## Volumes per atom in crystals of three elements, calculated values

The table lists the volumes per atom of 20 crystals of three elements, calculated with PBE in VASP. The column of mean atomic mass is taken from the formula of each crystal.

| crystal | structure | mean atomic mass (u) | volume per atom (Å³) |
|---|---|---|---|
| Al2CoRu | P4mm | 53.5 | 12.7 |
| Mn2Zn3Ga2 | Pnma | 63.6 | 14.9 |
| La3Co4Ge4 | Immm | 85.7 | 19.1 |
| Zr9In14Co7 | Fm-3m | 94.7 | 19.9 |
| Ni3OsB4 | Pm | 51.2 | 8.6 |
| LiErSe2 | R-3m | 83.0 | 23.1 |
| V3Cr3B | Fd-3m | 45.7 | 12.0 |
| BeSO4 | F-43m | 17.5 | 15.0 |
| Ba2AlSb | Amm2 | 105.9 | 37.9 |
| Sc2Ni3C6 | Cmmm | 30.7 | 8.7 |
| Ti2GaC | P6_3/mmc | 44.4 | 13.8 |
| Tb3GaNi5 | Imma | 93.3 | 16.9 |
| Zr2TiC3 | P-3m1 | 44.4 | 12.1 |
| Zn4SeS3 | P3m1 | 54.6 | 21.0 |
| Er2Mn6P3 | I4_1/amd | 68.8 | 14.4 |
| Nd4Ga18Ni | I4/mmm | 82.2 | 19.8 |
| GaIn3Sb4 | R3m | 112.7 | 34.9 |
| YSc3N | Pm-3m | 47.6 | 20.1 |
| Tb4CdNi | F-43m | 134.5 | 25.9 |
| KAsO3 | Fd-3m | 32.4 | 12.7 |

- The volume per atom ranges from 8.6 Å³ for Ni3OsB4 to 37.9 Å³ for Ba2AlSb.
- As a rule, the volume per atom is larger where the mean atomic mass is higher, with some exceptions.
- Ni3OsB4 runs against this: its mean atomic mass is higher than that of BeSO4 (51.2 u against 17.5 u), yet its volume per atom is smaller (8.6 Å³ against 15.0 Å³).
- Tb3GaNi5 and Zn4SeS3 form a further exception: Tb3GaNi5 has the higher mean atomic mass (93.3 u against 54.6 u), yet its volume per atom is smaller than that of Zn4SeS3 (16.9 Å³ against 21.0 Å³).
- Averaged over the 3 crystals that contain carbon, the volume per atom is 11.5 Å³, against 19.3 Å³ for the rest.